# Crystals of space group P-43m and their density and volume per atom

We used tblite 0.8.0 with GFN1-xTB to calculate the density and volume per atom of 12 crystals of space group P-43m. The table shows the values. The mean atomic mass needs no calculation. It follows from the formula.

| crystal | density (g/cm³) | mean atomic mass (u) | volume per atom (Å³) |
|---|---|---|---|
| In4SbAs3 | 5.63 | 100.7 | 29.7 |
| In4BiP3 | 5.27 | 95.1 | 30.0 |
| In4AsP3 | 4.84 | 78.4 | 26.9 |
| Ga4As3N | 5.15 | 64.7 | 20.9 |
| Be4Te3Se | 5.07 | 62.2 | 20.4 |
| Si3Ge4Sn | 4.25 | 61.7 | 24.1 |
| Ga4AsP3 | 4.06 | 55.8 | 22.8 |
| AlB3As4 | 4.92 | 44.9 | 15.1 |
| Be4Se3S | 3.87 | 38.1 | 16.4 |
| Al4AsP3 | 2.67 | 34.5 | 21.4 |
| Si3SnC4 | 4.45 | 31.4 | 11.7 |
| B4AsP3 | 3.58 | 26.4 | 12.3 |

The highest density in the table is that of In4SbAs3, 5.63 g/cm³. The lowest is that of Al4AsP3, 2.67 g/cm³. The density tends to be higher in crystals whose mean atomic mass is higher. For In4AsP3 and Be4Te3Se the order is not as expected. In4AsP3 has a higher mean atomic mass (78.4 u against 62.2 u) and a lower density (4.84 g/cm³ against 5.07 g/cm³). The atoms of In4AsP3 occupy more space than those of Be4Te3Se (26.9 Å³ and 20.4 Å³). This explains why In4AsP3 is the less dense crystal even though its atoms are heavier.